## Calculated minimum direct gap, formation energy and volume per atom of crystals that contain indium

This table holds calculated values of the minimum direct gap, formation energy and volume per atom for 9 crystals that contain indium, obtained with r2SCAN in the unnamed code. Unlike the other values, the mean atomic mass follows from the formula and requires no calculation.

```
crystal	minimum direct gap (eV)	formation energy (eV/atom)	volume per atom (Å³)	mean atomic mass (u)
ScInO3 (Cm)	3.2	-2.761	12.60	41.55
AlIn2N3 (R3)	1.0	-0.539	13.70	49.77
GaIn2N3 (Imm2)	0.3	-0.241	14.07	56.90
InCu2BSe4 (I-4)	1.0	-0.345	20.59	71.08
In2Cu2SeS3 (C2)	0.3	-0.632	22.00	66.49
Ga2In2As3P (R3m)	0.4	-0.399	24.94	78.10
In3As2P (P3m1)	0.3	-0.383	27.56	87.55
Al5InSb6 (P31m)	1.2	-0.257	30.31	81.69
In2Tl2IBr2Cl (P4mm)	1.8	-0.892	33.31	120.07
```

The volume per atom and the mean atomic mass largely go together: a larger volume per atom usually comes with a higher mean atomic mass. An exception is In2Cu2SeS3: its volume per atom of 22.00 Å³ is larger than that of InCu2BSe4 (20.59 Å³), while its mean atomic mass of 66.49 u is lower than that of InCu2BSe4 (71.08 u). The volume per atom ranges from 12.60 Å³ for ScInO3 to 33.31 Å³ for In2Tl2IBr2Cl.